## Values of density, mean nearest-neighbour distance and formation energy for crystals of four elements

This table lists the density, mean nearest-neighbour distance and formation energy of 15 crystals of four elements, calculated with PBEsol in VASP. No calculation is needed for the mean atomic mass, since the formula fixes it.

| crystal | mean atomic mass (u) | density (g/cm³) | mean nearest-neighbour distance (Å) | formation energy (eV/atom) |
|---|---|---|---|---|
| Y2SiGeO7 (C2/m) | 35.50 | 4.4 | 1.788 | -3.02 |
| Ca2ZnMoO6 (I4/m) | 33.75 | 4.8 | 2.019 | -2.43 |
| KV2HO6 (R3) | 23.80 | 3.2 | 1.720 | -2.03 |
| NaYBr2Cl2 (R3m) | 57.10 | 3.5 | 2.812 | -1.96 |
| TiPbSeO2 (Pmm2) | 73.21 | 7.0 | 2.151 | -1.72 |
| Y2HSe2I (Pmm2) | 77.28 | 5.5 | 2.539 | -1.56 |
| La4MnFe3Si4 (P-4m2) | 74.20 | 6.4 | 2.546 | -0.60 |
| TiSnPb2S6 (Amm2) | 77.33 | 4.7 | 2.411 | -0.57 |
| SrHfBi2Sb2 (Aem2) | 154.60 | 8.8 | 3.041 | -0.32 |
| V4Ge3SnH4 (P-6m2) | 45.37 | 7.0 | 2.070 | -0.20 |
| GePbTeSe (P4/mmm) | 121.60 | 7.2 | 2.993 | -0.17 |
| In2CuAuSn4 (P-3m1) | 120.62 | 8.2 | 2.779 | -0.05 |
| In5Ni2Ag2Bi (P3m1) | 111.62 | 9.0 | 2.748 | -0.01 |
| Ta4GeSnC4 (P3m1) | 96.32 | 10.2 | 2.136 | 0.19 |
| GaSbAsN (P3m1) | 70.10 | 6.0 | 2.229 | 0.24 |

GaSbAsN comes out on top for formation energy with 0.24 eV/atom, while Y2SiGeO7 sits at the bottom with -3.02 eV/atom. The formation energy and the density mostly move together, so a higher formation energy usually means a higher density. Compare GaSbAsN with SrHfBi2Sb2. Although the formation energy of GaSbAsN is higher (0.24 eV/atom against -0.32 eV/atom), its density is lower, at 6.0 g/cm³ against 8.8 g/cm³. The same happens with TiSnPb2S6 and TiPbSeO2: TiSnPb2S6 has the higher formation energy, -0.57 eV/atom versus -1.72 eV/atom, while its density is lower, 4.7 g/cm³ versus 7.0 g/cm³. The mean formation energy is -2.30 eV/atom across the 4 crystals that contain oxygen, compared with -0.46 eV/atom across the others.